A comparison of minimum direct gap and electron affinity in films with (001) faces

The 10 films with (001) faces considered here were each calculated with HSEsol, using VASP 6.6.1, and their minimum direct gap and electron affinity are collected in the table. The crystal structures used in these calculations had previously been relaxed with PBEsol.

| crystal | crystal structure | film | minimum direct gap (eV) | electron affinity (eV) |
|---|---|---|---|---|
| In3Au2I5(001) | – | 12 Å, Au at the surface | 1.773 | 4.330 |
| SnO2(001) | rutile | 8.0 Å | 2.170 | 5.609 |
| TaAlSeO3(001) | – | 10 Å, Se at the surface | 2.199 | 4.701 |
| AlGaCu2O4(001) | Pnnm | 7.3 Å | 2.446 | 3.229 |
| BaH2(001) | Pnma | 3.9 Å | 3.451 | 1.089 |
| Sr2TiO4(001) | I4/mmm | 12.5 Å | 3.603 | 1.618 |
| TiGe2O6(001) | C2 | 5.8 Å | 4.144 | 4.215 |
| SnF2(001) | P2_12_12_1 | 8.2 Å | 5.258 | 1.902 |
| PbF2(001) | P2_12_12_1 | 4.0 Å | 6.469 | 1.322 |
| BeO(001) | P4_2/mnm | 12.1 Å | 7.045 | 1.258 |

Of all entries, SnO2(001) has the largest electron affinity and BaH2(001) the smallest electron affinity, at 5.609 eV and 1.089 eV respectively. The data suggest an inverse tendency: where the electron affinity is larger, the minimum direct gap is usually smaller. One departure from the trend concerns SnF2(001) and BaH2(001). With 1.902 eV against 1.089 eV, SnF2(001) has the larger electron affinity, but its minimum direct gap (5.258 eV) is larger than that of BaH2(001) (3.451 eV).